We calculated the densities of states near the Fermi level of 13 crystals that contain silver. The method was PBE, and the program was FLEUR. The results are in the table. We did not relax the structures here. That had been done earlier with PBEsol. We did not calculate the mean atomic mass. We read it off the chemical formula.

| crystal | DOS within 0.2 eV of the Fermi level (states/eV per atom) | mean atomic mass (u) |
|---|---|---|
| TaAg3 (Cu3Au type) | 1.78 | 126.1 |
| Zr2NiAg (P4/mmm) | 1.07 | 87.3 |
| AgMo4 (I4/mmm) | 0.91 | 98.3 |
| NiAg2Sn (Pmm2) | 0.48 | 98.3 |
| Al3AgSn (Cm) | 0.39 | 61.5 |
| AgAuSn3 (C2) | 0.37 | 132.2 |
| HfAgSi2 (P4/nmm) | 0.37 | 85.6 |
| MgAg (R-3m) | 0.31 | 66.1 |
| ZnAg3 (Cu3Au type) | 0.27 | 97.2 |
| InAg6Sn (P4/mmm) | 0.26 | 110.1 |
| Ag3Au (Pmmn) | 0.24 | 130.1 |
| Zn2AgAu (Heusler) | 0.23 | 108.9 |
| Ag4AsF (R-3m) | 0.18 | 87.6 |

We looked for a link between density of states near the Fermi level and mean atomic mass. The table showed none that was clear. Of all the crystals, TaAg3 reached the highest density of states near the Fermi level: 1.78 states/eV per atom. Ag4AsF had the lowest density of states near the Fermi level: 0.18 states/eV per atom.